The table lists 9 crystals that contain germanium together with their elastic constant C12, effective electron mass and elastic constant C44, calculated with PBE in GPAW.

```
crystal                    C12 (GPa)  electron mass (mₑ)  C44 (GPa)
SiGeS4 (I-4)                   -1.49                1.06      24.69
BaMoGeO6 (P312)               105.42                0.80      30.33
CaMoGeO6 (P312)               122.08                0.79      36.82
HfGeO4 (I-4m2)                 94.71                0.51      46.61
GeC7 (P-43m)                  141.91                0.43     335.04
Ge2SnTe2Se (P3m1)              19.32                0.31      24.71
Si7Ge (P-43m)                  54.40                0.29      72.05
TiGeO3 (cubic perovskite)     116.87                0.28      74.16
Ge3N4 (Fd-3m)                 152.45                0.18     214.24
```

Of all crystals listed, Ge3N4 has the highest elastic constant C12 (152.45 GPa) and SiGeS4 the lowest (-1.49 GPa). A higher elastic constant C44 goes, as a rule, with a higher elastic constant C12. An exception is Si7Ge compared with BaMoGeO6. Although Si7Ge has the higher elastic constant C44, 72.05 GPa against 30.33 GPa, its elastic constant C12 of 54.40 GPa is lower than the 105.42 GPa of BaMoGeO6. The calculations do not show which of these crystals can actually be prepared. Some have been described only theoretically.